## Computed values: density and volume per atom of crystals that contain tin

Below you will find 10 crystals that contain tin. Their density and volume per atom were calculated with r2SCAN, and VASP was the program used. Only the mean atomic mass is not calculated here. It is simply derived from the formula of each crystal.

| crystal | mean atomic mass (u) | density (g/cm³) | volume per atom (Å³) |
|---|---|---|---|
| Ge5Sn3 (P3m1) | 90 | 5.447 | 27.41 |
| ZnSn4Se5 (I4/mmm) | 94 | 5.783 | 26.85 |
| Ge5Sn (I-4m2) | 80 | 5.380 | 24.79 |
| ScGeSnSb3Te8 (Pm) | 116 | 5.992 | 32.11 |
| Hf4GeSn3 (P-43m) | 143 | 7.237 | 32.78 |
| CdSnP2 (Pmn2_1) | 73 | 4.720 | 25.78 |
| ZrSnO4 (I4_1/a) | 46 | 6.601 | 11.49 |
| Ba4Hf2TiSnO12 (I4/mmm) | 63 | 7.527 | 13.95 |
| Si4GeSnO12 (C2) | 28 | 3.394 | 13.47 |
| HfRu2Sn (Heusler) | 125 | 12.657 | 16.38 |

Next, compare mean atomic mass and volume per atom. In this table, a higher mean atomic mass usually goes along with a larger volume per atom. Not every pair follows it. Compare HfRu2Sn and Ge5Sn3: the mean atomic mass of HfRu2Sn is 125 u, that of Ge5Sn3 is 90 u, but for the volume per atom we find 16.38 Å³ for HfRu2Sn and 27.41 Å³ for Ge5Sn3, so the volume per atom of HfRu2Sn is smaller. Of the crystals listed, 3 contain oxygen. Their mean volume per atom is 12.97 Å³, while the others have a mean of 26.59 Å³.